I ran HSE06 calculations in the unnamed plane-wave code for 10 point defects in crystals that contain aluminium, and the table below gives the substitution energy, density of states near the Fermi level and distance to the site's neighbours that came out of them.

```
crystal      crystal structure                      defect  substitution energy (eV)  DOS within 0.4 eV of the Fermi level (states/eV per atom)  mean distance to neighbours (Å)
AlGa8Ni6                   R-3  Zn-doped, cell of 30 atoms                      0.47                                                      0.219                            2.452
Al5Mo                     R-3c  Si-doped, cell of 48 atoms                      0.77                                                      0.232                            2.761
AlPd                     P2_13  Ni-doped, cell of 32 atoms                      0.96                                                      0.233                            2.740
MnAl12                    Im-3  Ga-doped, cell of 26 atoms                      0.07                                                      0.235                            2.777
TiAl5Ru6                  Cmmm  In-doped, cell of 36 atoms                      2.01                                                      0.545                            2.656
AlPt                     P2_13  Ag-doped, cell of 32 atoms                      1.97                                                      0.087                            2.685
Ti2AlN                P6_3/mmc  Nb-doped, cell of 32 atoms                      0.78                                                      0.320                            2.145
Al6CoRh2Ru3               Cmmm  Ni-doped, cell of 48 atoms                     -0.85                                                      0.268                            2.595
Ti3AlC                   Pm-3m  Ga-doped, cell of 40 atoms                     -0.17                                                      0.446                            2.922
NbAl3                   I4/mmm  Sn-doped, cell of 36 atoms                      1.46                                                      0.110                            2.874
```

No crystal in the table has a distance to the site's neighbours above that of Ga-doped Ti3AlC, which is 2.922 Å, or below that of Nb-doped Ti2AlN, which is 2.145 Å. In this set of crystals, knowing the distance to the site's neighbours tells you little about the density of states near the Fermi level. Although the distance to the site's neighbours of In-doped TiAl5Ru6 (2.656 Å) is close to that of Ag-doped AlPt (2.685 Å), the two crystals are quite far apart in density of states near the Fermi level, with 0.545 states/eV per atom against 0.087 states/eV per atom. These are neutral defects, and their energies assume the atoms are exchanged with the pure elements.